**Minimum direct gaps calculated for crystals of space group P3m1**

We calculated the minimum direct gaps of 9 crystals of space group P3m1 with optB86b-vdW in VASP 6.6.1. The results are collected in the table. The geometries were taken from an earlier relaxation with PBE. Mean atomic masses are obtained from the chemical formula, not from the calculations.

```
crystal,minimum direct gap (eV),mean atomic mass (u)
ZnBeO2,2.20,27
Al2InN3,1.11,35
Zn3TeS2,0.17,65
Ga3As2P,0.45,65
Mg3TeS2,1.29,44
Al2InAs3,0.62,66
AlBN2,4.94,16
ScAlN2,3.20,25
Si5Ge,0.73,36
```

The mean atomic mass and the minimum direct gap tend to run in opposite directions: a higher mean atomic mass usually comes with a smaller minimum direct gap. Al2InAs3 does not follow this tendency: its mean atomic mass is higher than that of Zn3TeS2 (66 u compared with 65 u), yet its minimum direct gap is larger (0.62 eV compared with 0.17 eV). Of the crystals in the table, 3 contain nitrogen. Their mean minimum direct gap is 3.08 eV, while the others average 0.91 eV. Among these crystals, the minimum direct gap is largest for AlBN2, at 4.94 eV, and smallest for Zn3TeS2, at 0.17 eV.